Table of electron affinity and band gap for films that contain silicon

We ran PBE calculations in VASP for 8 films that contain silicon. The table shows the resulting electron affinity and band gap. Before these calculations, the structures were relaxed with a different method, PBEsol.

| crystal | crystal structure | film | electron affinity (eV) | band gap (eV) |
|---|---|---|---|---|
| SiO2(10-10) | P3_121 | 10.0 Å | 4.0 | 3.859 |
| SiGeO4(110) | C222_1 | 5.0 Å | 4.1 | 4.331 |
| Si3Ge2(001) | C2/m | 10.6 Å, H-capped | 3.7 | 1.087 |
| SiGe3(10-10) | P6_3mc | 10.3 Å, H-capped | 3.6 | 0.785 |
| Si2Sn(101) | I4_1/amd | 12.0 Å, H-capped | 3.8 | 0.554 |
| SiC(11-20) | wurtzite | 9.2 Å, H-capped | 2.2 | 2.845 |
| MgSiO3(100) | – | 12 Å, O at the surface | 3.1 | 4.596 |
| Si3Ge(100) | Fmm2 | 11.7 Å, H-capped | 3.7 | 0.814 |

The electron affinity is largest for SiGeO4(110) (4.1 eV) and smallest for SiC(11-20) (2.2 eV). Knowing the electron affinity of a crystal in this table does not help you guess its band gap.